**Calculated surface energy and mean nearest-neighbour distance of films with (110) faces**

Listed below are 7 films with (110) faces together with their surface energy and mean nearest-neighbour distance. These quantities were computed at the PET-OMat-S level, and UPET was used for all calculations.

```json
[
  {"crystal": "ScAg(110)", "crystal structure": "CsCl type", "film": "9.6 Å", "surface energy (J/m²)": 1.019, "mean nearest-neighbour distance (Å)": 2.8650},
  {"crystal": "MoSiGe(110)", "crystal structure": "I4mm", "film": "6.9 Å", "surface energy (J/m²)": 1.697, "mean nearest-neighbour distance (Å)": 2.5980},
  {"crystal": "YBi(110)", "crystal structure": "rock salt", "film": "8.8 Å", "surface energy (J/m²)": 0.868, "mean nearest-neighbour distance (Å)": 3.1168},
  {"crystal": "RuOsB4(110)", "crystal structure": "Pmm2", "film": "12.2 Å", "surface energy (J/m²)": 1.764, "mean nearest-neighbour distance (Å)": 1.9032},
  {"crystal": "MnGaCo2(110)", "crystal structure": "Heusler", "film": "8.0 Å", "surface energy (J/m²)": 2.148, "mean nearest-neighbour distance (Å)": 2.4360},
  {"crystal": "CoCu3(110)", "crystal structure": "Fm-3m", "film": "6.1 Å", "surface energy (J/m²)": 1.645, "mean nearest-neighbour distance (Å)": 2.4510},
  {"crystal": "In(110)", "crystal structure": "bcc", "film": "5.4 Å", "surface energy (J/m²)": 0.313, "mean nearest-neighbour distance (Å)": 3.2998}
]
```

A tendency for the surface energy to be lower in crystals whose mean nearest-neighbour distance is larger can be seen in the table. This tendency does not hold for MoSiGe(110) and CoCu3(110). Although MoSiGe(110) has the larger mean nearest-neighbour distance of the two (2.5980 Å against 2.4510 Å), its surface energy, 1.697 J/m², is higher than that of CoCu3(110), 1.645 J/m².